### A table of gap between filled and empty levels and maximum atomic spin moment for point defects in crystals that contain fluorine

The table lists the gap between filled and empty levels and maximum atomic spin moment of 15 point defects in crystals that contain fluorine, which I calculated with HSE06@PBE in GPAW. The crystal structures had been relaxed with r2SCAN before these calculations.

| crystal | crystal structure | defect | gap between filled and empty levels (eV) | max. spin moment of an atom (μB) |
|---|---|---|---|---|
| BaIF | P4/nmm | I vacancy, cell of 23 atoms | 0.7 | 0.01 |
| CaF2 | fluorite | F vacancy, cell of 23 atoms | 1.4 | 0.03 |
| HfSF2 | P4/mmm | F vacancy, cell of 31 atoms | 1.4 | 0.17 |
| Y2PF3 | Cmmm | Si-doped, cell of 24 atoms | 1.5 | 0.21 |
| KGaF4 | I-4m2 | Zn-doped, cell of 30 atoms | 2.1 | 0.24 |
| RbAsF6 | R-3 | F vacancy, cell of 23 atoms | 2.4 | 0.26 |
| BaSr3F8 | Pm-3m | H interstitial, cell of 25 atoms | 5.2 | 0.26 |
| AlF3 | ReO3 type | H interstitial, cell of 33 atoms | 6.1 | 0.27 |
| ZnF2 | P4_2/mnm | F interstitial, cell of 25 atoms | 3.2 | 0.36 |
| K2NaAlF6 | Fm-3m | Al vacancy, cell of 39 atoms | 3.9 | 0.37 |
| BaClF | P4/nmm | 12.5% O | 2.9 | 0.47 |
| SrCa3F8 | Pm-3m | 6.25% O | 3.5 | 0.49 |
| Al2GaF9 | Cmmm | O-doped, cell of 24 atoms | 3.7 | 0.51 |
| Mg3CdF8 | C2/m | 12.5% O | 3.6 | 0.52 |
| MgF2 | P3_121 | 16.7% O | 3.8 | 0.52 |

At the top of the range in gap between filled and empty levels is the H interstitial in AlF3 with 6.1 eV, at the bottom the I vacancy in BaIF with 0.7 eV. Broadly, the maximum atomic spin moment rises with the gap between filled and empty levels across the table, though not in every case. The H interstitial in BaSr3F8 and SrCa3F8 with 6.25% O go against this. The H interstitial in BaSr3F8 has the larger gap between filled and empty levels of the two (5.2 eV against 3.5 eV), but its maximum atomic spin moment of 0.26 μB is smaller than the 0.49 μB of SrCa3F8 with 6.25% O.